A table of minimum direct gap and density for crystals that contain tellurium

Calculations with MS2, carried out in GPAW, give the minimum direct gap and density of the 15 crystals that contain tellurium listed below.

```
crystal	minimum direct gap (eV)	density (g/cm³)
CaTe (rock salt)	3.0	4.3
K2Te (antifluorite)	2.7	2.5
Sr2NiTeO6 (C2/m)	2.1	5.2
CdTe (wurtzite)	1.1	5.8
Zn3Te2Se (P3m1)	1.0	5.6
Li2SnTe3 (Imm2)	0.9	4.4
Cd2TeSe (P-4m2)	0.8	5.7
Cd3Te2Se (P3m1)	0.6	5.8
Cd2TeSe (P3m1)	0.6	5.7
ScRhTe (half-Heusler)	0.6	7.5
Pb3Te2Se (P-3m1)	0.5	8.3
ZnCdHgTe3 (P3m1)	0.4	6.6
HfTeF2 (P4/mmm)	0.3	6.1
Ge2TeSe (R-3m)	0.2	6.2
Ge4TeSe3 (R3m)	0.2	5.9
```

In most cases, a crystal with a larger minimum direct gap has a lower density. An exception to the tendency is found in ScRhTe and Ge4TeSe3, where the minimum direct gap is larger for ScRhTe (0.6 eV versus 0.2 eV) while the density of ScRhTe is higher (7.5 g/cm³ versus 5.9 g/cm³).